The table below lists defect formation energy and outward shift of the neighbours for 9 silicon vacancies in crystals that contain germanium, all calculated with PET-OMat-S in UPET.

```
crystal,crystal structure,defect,defect formation energy (eV),mean outward shift of neighbours (Å)
Si7Ge2C5,Cm,"Si vacancy (site 7 of 7), cell of 27 atoms",0.59,0.38
SiGe2,P3m1,"Si vacancy (site 4 of 4), cell of 47 atoms",2.35,-0.56
Si7Ge5,Cm,"Si vacancy (site 5 of 7), cell of 35 atoms",3.01,-0.27
Si5Ge2C3,Imm2,"Si vacancy (site 2 of 3), cell of 29 atoms",0.36,0.06
Si7Ge,R3m,"Si vacancy (site 3 of 7), cell of 31 atoms",2.62,-0.12
Si3GeSn2,P3m1,"Si vacancy (next to 3 Ge and 1 Si), cell of 23 atoms",1.70,-0.55
Si13Ge,R3m,"Si vacancy (site 6 of 13), cell of 41 atoms",3.59,-0.54
Si3Ge3N8,R3,"Si vacancy, cell of 27 atoms",9.67,0.19
Si15Ge,Amm2,"Si vacancy (site 7 of 8), cell of 31 atoms",3.51,-0.16
```

The Si vacancy in Si3Ge3N8 comes out with the highest defect formation energy, 9.67 eV. The lowest defect formation energy belongs to the Si vacancy in Si5Ge2C3, at 0.36 eV. Knowing the defect formation energy here doesn't tell you much about the outward shift of the neighbours. The defects are neutral, and their energies are for atoms exchanged with the pure elements.